Point defects in crystals that contain silicon compared by defect formation energy, gap between filled and empty levels and outward shift of the neighbours

For 11 point defects in crystals that contain silicon we calculated defect formation energy, gap between filled and empty levels and outward shift of the neighbours with r2SCAN, using the unnamed code, and collected the results in the table.

```
crystal    crystal structure                                                                 defect  defect formation energy (eV)  gap between filled and empty levels (eV)  mean outward shift of neighbours (Å)
ScInSi2O7                 C2                              O vacancy (site 3 of 4), cell of 32 atoms                          5.67                                      3.57                                 -0.33
SiSn3C4                P-43m                                    Sn-on-Si antisite, cell of 32 atoms                          1.73                                      1.82                                  0.23
SiC4                    R-3m                                     C-on-Si antisite, cell of 70 atoms                          1.81                                      1.52                                 -0.19
Si2SnC3                   Cm                       C-on-Si antisite (site 3 of 4), cell of 24 atoms                          5.32                                      0.71                                 -0.09
SiSn             zinc blende                                    Si-on-Sn antisite, cell of 32 atoms                         -0.28                                      0.67                                 -0.19
Si5Ge4Sn                Imm2                                    Si-on-Sn antisite, cell of 50 atoms                         -0.40                                      0.36                                 -0.18
SiS                        –                              S-on-Si antisite, sheet, cell of 48 atoms                          3.71                                      0.00                                  0.30
Co3IrSi4                  R3                                           Ir vacancy, cell of 31 atoms                          1.64                                      0.00                                 -0.09
Si3Sn                  P-4m2  Sn vacancy, +1.6% biaxial strain in the (001) plane, cell of 31 atoms                          4.13                                      0.00                                 -0.35
Si11Ge3                   Cm                             Ge vacancy (site 1 of 3), cell of 55 atoms                          3.82                                      0.00                                 -0.29
Si3SnO8                 Immm                             Si vacancy (site 1 of 2), cell of 47 atoms                         13.76                                      0.00                                  0.23
```

We see no clear relation between the outward shift of the neighbours and the gap between filled and empty levels here.

We treat the defects as neutral, with energies for atoms exchanged with the pure elements.